### Crystals of space group C2/m: band gap and effective hole mass

Listed below are 13 crystals of space group C2/m with their band gap and effective hole mass. These are calculated values, obtained with SCAN in VASP 6.6.1. The crystal structures had been relaxed beforehand with PBEsol. The column for mean atomic mass requires no calculation, since it follows from the formula.

```
crystal,mean atomic mass (u),band gap (eV),hole mass (mₑ)
ZrTiSn2S8,52.7,0.41,0.353
Zr2HfSn3N8,59.2,0.45,0.433
ZrHf2Sn3N8,65.5,0.49,0.419
MnBiS2Cl,72.7,1.10,0.609
Sc5InN6,35.3,1.11,0.480
BiS2,91.0,1.18,0.312
Y5InN6,53.6,1.30,0.498
MgAs2O6,30.0,2.71,3.028
Si3CO8,18.7,3.60,1.481
Ba2GePbF12,48.9,3.87,3.284
LiNbO3,29.6,4.05,1.493
Si3GeO8,23.7,4.58,1.264
Al2O3,20.4,5.38,3.889
```

There is a general tendency for the band gap to be larger where the effective hole mass is larger. An exception can be seen in Zr2HfSn3N8, whose effective hole mass (0.433 mₑ) is larger than that of BiS2 (0.312 mₑ), while its band gap (0.45 eV) is smaller than that of BiS2 (1.18 eV). The mean effective hole mass is 2.231 mₑ for the 5 crystals that contain oxygen, against 0.798 mₑ for the rest. In the table, Al2O3 has the largest effective hole mass and BiS2 the smallest effective hole mass, with values of 3.889 mₑ and 0.312 mₑ respectively.